Data brief: density, volume per atom, lattice parameter b and effective electron mass of crystals of space group Pm that contain selenium

Each row is one of 8 crystals of space group Pm that contain selenium. The columns give density, volume per atom, lattice parameter b and effective electron mass. Every value was calculated with PBE+D3(BJ), using VASP 6.6.1.

\begin{tabular}{lrrrr}
\hline
crystal & density (g/cm³) & volume per atom (Å³) & b (Å) & electron mass (mₑ) \\
\hline
Bi3SbTe3Se3 & 7.477 & 30.39 & 4.2358 & 0.114 \\
Bi2Sb6Te6Se5S & 6.682 & 29.09 & 4.1627 & 0.118 \\
Sb4Te3Se3 & 6.361 & 28.89 & 4.1468 & 0.257 \\
Bi5Sb3Se12 & 7.237 & 27.05 & 4.0708 & 0.220 \\
Sb2TeSeS & 5.867 & 27.30 & 4.0614 & 0.212 \\
Sb8Te5SeS6 & 5.675 & 27.55 & 4.0152 & 0.247 \\
GeSnSeS3 & 4.652 & 21.80 & 3.5883 & 0.466 \\
W3MoTe2SeS5 & 8.069 & 19.58 & 3.2561 & 0.599 \\
\hline
\end{tabular}

The volume per atom and the lattice parameter b tend to rise together. Crystals with a larger volume per atom mostly have a larger lattice parameter b. Sb8Te5SeS6 goes against this trend. Its volume per atom is larger than that of Bi5Sb3Se12, 27.55 Å³ against 27.05 Å³. Yet its lattice parameter b is smaller, 4.0152 Å against 4.0708 Å. The lattice parameter b spans from 3.2561 Å for W3MoTe2SeS5 to 4.2358 Å for Bi3SbTe3Se3.